## Films that contain gallium: ionisation energy, electron affinity and minimum direct gap

Below are ionisation energy, electron affinity and minimum direct gap for 18 films that contain gallium, as obtained from calculations with PW91 in SIESTA. Structures used here come from an earlier relaxation with PBEsol.

| crystal | crystal structure | film | ionisation energy (eV) | electron affinity (eV) | minimum direct gap (eV) |
|---|---|---|---|---|---|
| Ga2AsN(11-20) | P3m1 | 5.4 Å | 5.0 | 4.402 | 1.04 |
| Al3Ga2Sb5(100) | C2 | 19.4 Å | 4.5 | 3.920 | 0.63 |
| Ga2In2As3P(010) | Cm | 4.1 Å | 5.2 | 3.498 | 1.88 |
| Al2GaIn2As5(010) | Cm | 8.3 Å | 5.1 | 3.887 | 1.41 |
| AlGa2P2N(100) | Imm2 | 7.2 Å | 5.0 | 4.481 | 0.48 |
| GaCuSe2(110) | I-42d | 5.9 Å | 5.3 | 4.617 | 0.98 |
| AlGa2AsP2(11-20) | P3m1 | 3.9 Å | 5.5 | 3.570 | 2.07 |
| GaIn2SbAs2(11-20) | P3m1 | 6.5 Å | 4.8 | 4.434 | 0.53 |
| Ga3SbAs2(100) | C2 | 18.5 Å | 4.6 | 3.943 | 0.69 |
| Al2GaAs3(100) | Imm2 | 4.0 Å | 5.4 | 3.539 | 2.02 |
| AlGaS3(010) | C2/m | 3.6 Å | 5.5 | 3.985 | 1.53 |
| Sc3Ga2N5(100) | C2/m | 9.0 Å | 4.1 | 3.174 | 0.94 |
| GaAs(110) | zinc blende | 14.1 Å | 4.8 | 3.971 | 1.01 |
| Ga2O3(100) | C2/m | 6.0 Å | 7.1 | 4.864 | 2.23 |
| Y2ScGaN4(010) | Cm | 6.5 Å | 2.9 | 1.540 | 1.40 |
| GaInN2(010) | Pmc2_1 | 5.8 Å | 5.1 | 4.071 | 1.11 |
| GaIn4Sb5(100) | Imm2 | 9.1 Å | 4.5 | 3.677 | 0.79 |
| AlGaSi2O7(001) | – | 9 Å, Ga at the surface | 6.8 | 2.649 | 4.16 |

A larger minimum direct gap mostly goes with a higher ionisation energy in this table. Compared with AlGa2P2N(100), Y2ScGaN4(010) has a larger minimum direct gap (1.40 eV against 0.48 eV) but a lower ionisation energy (2.9 eV against 5.0 eV), contrary to the tendency. The comparison of Sc3Ga2N5(100) with GaIn2SbAs2(11-20) runs against the tendency too: minimum direct gap is 0.94 eV for Sc3Ga2N5(100) and 0.53 eV for GaIn2SbAs2(11-20), so Sc3Ga2N5(100) has the larger minimum direct gap, but ionisation energy is 4.1 eV for Sc3Ga2N5(100) and 4.8 eV for GaIn2SbAs2(11-20), which makes it lower for Sc3Ga2N5(100). AlGaSi2O7(001) has the largest minimum direct gap, at 4.16 eV. AlGa2P2N(100) has the smallest, at 0.48 eV. Similar minimum direct gap does not imply similar ionisation energy: Al2GaIn2As5(010) (1.41 eV, 5.1 eV) and Y2ScGaN4(010) (1.40 eV, 2.9 eV) are an example. Of the crystals listed, 4 contain antimony. Their mean minimum direct gap is 0.66 eV, against 1.59 eV for the others.